**Computed refractive index at 193 nm, band gap and mean nearest-neighbour distance of crystals of two elements**

For each of 14 crystals of two elements, the table gives the refractive index at 193 nm, band gap and mean nearest-neighbour distance as calculated with rev-vdW-DF2 in VASP 6.6.1.

| crystal | structure | refractive index at 193 nm | band gap (eV) | mean nearest-neighbour distance (Å) |
|---|---|---|---|---|
| PbS | Cmcm | 0.9 | 1.06 | 2.712 |
| ZrS2 | P6_3/mmc | 1.9 | 0.00 | 2.586 |
| TaS2 | R-3m | 2.5 | 0.00 | 2.474 |
| SiS2 | CdI2 type | 2.9 | 1.32 | 2.318 |
| AuCl3 | P2_1/c | 2.0 | 1.02 | 2.301 |
| Se2C | CdI2 type | 0.4 | 0.00 | 2.266 |
| Te2C | Cmce | 2.1 | 0.23 | 1.930 |
| Ge2O3 | R-3 | 1.9 | 2.98 | 1.925 |
| Se2C | Cmce | 1.5 | 1.73 | 1.712 |
| RuO4 | C2/c | 1.8 | 2.33 | 1.700 |
| GeH4 | P2_12_12_1 | 2.9 | 5.61 | 1.535 |
| GeH4 | C2/c | 1.5 | 1.50 | 1.308 |
| CO2 | Cmce | 1.9 | 6.38 | 1.174 |
| GeH4 | Pmma | 1.4 | 0.00 | 1.078 |

I see no clear connection between the refractive index at 193 nm and the band gap of these crystals.